# Band gaps, computed for crystals of space group R-3m

We calculated band gaps for 6 crystals of space group R-3m with PBEsol+D3, using SIESTA, and put the results in the table below. The structures themselves were relaxed beforehand with PBE+D3(BJ). The mean atomic mass is fixed by the formula alone and isn't an output of the calculations.

| crystal | band gap (eV) | mean atomic mass (u) |
|---|---|---|
| Bi4Se3 | 0.000 | 153 |
| Bi3SbTe6 | 0.164 | 151 |
| Sb2Te3 | 0.000 | 125 |
| BiSbTeSe2 | 0.314 | 123 |
| MgIn2Se4 | 0.282 | 81 |
| ZnGa2S4 | 1.054 | 48 |

Crystals with a higher mean atomic mass mostly have a smaller band gap. It doesn't hold for Bi3SbTe6 compared with Sb2Te3. Its mean atomic mass is higher (151 u against 125 u), yet its band gap, at 0.164 eV, is larger than that of Sb2Te3, at 0.000 eV.